Change in volume per atom and maximum atomic spin moment in point defects in crystals that contain antimony, calculated values

r2SCAN calculations in the unnamed plane-wave code supply the change in volume per atom and maximum atomic spin moment for the 7 point defects in crystals that contain antimony of this table.

```
crystal,crystal structure,defect,change in volume (%),max. spin moment of an atom (μB)
GdSb,rock salt,12.5% Mg,0.5,7.2
InSb,zinc blende,12.5% Gd,3.2,7.1
MnRhSb,half-Heusler,"Si-doped, cell of 24 atoms",-2.0,4.2
Al4SbP3,R3m,"Fe-doped, cell of 32 atoms",-0.5,3.4
PbSb2S3O3,Cm,"Sn-doped, cell of 27 atoms",0.6,0.3
Mg2InSbN4,Pmn2_1,"Ag-doped, cell of 64 atoms",0.7,0.3
SrCaSb,I4/mmm,"Si-doped, cell of 30 atoms",-1.4,0.0
```

The change in volume per atom and the maximum atomic spin moment vary here without a clear connection. Of the crystals listed, InSb with 12.5% Gd has the largest change in volume per atom, at 3.2 %, and Si-doped MnRhSb the smallest, at -2.0 %.